Sheets that contain sulfur: layer spacing and ionisation energy

For 7 sheets that contain sulfur, the layer spacing and ionisation energy were calculated at the PBE+D3(BJ) level using VASP. The results are collected in the following table.

\begin{tabular}{lrrr}
\hline
crystal & form & layer spacing (Å) & ionisation energy (eV) \\
\hline
GaS & turned 180°, S over a hollow & 7.696 & 5.9 \\
WS2 & 5 layers & 6.055 & 5.0 \\
Hf2Se3S & 2 layers & 6.052 & 5.6 \\
ZrHf3Se4S4 & 2 layers & 5.936 & 5.7 \\
SnS2 & turned 180°, S over Sn & 5.856 & 6.7 \\
Hf3TiS8 & 2 layers & 5.721 & 6.2 \\
PdPtS4 & 2 layers & 4.705 & 5.4 \\
\hline
\end{tabular}

Of all entries, GaS has the largest layer spacing (7.696 Å) and PdPtS4 the smallest (4.705 Å). No clear trend connects the ionisation energy with the layer spacing for these crystals.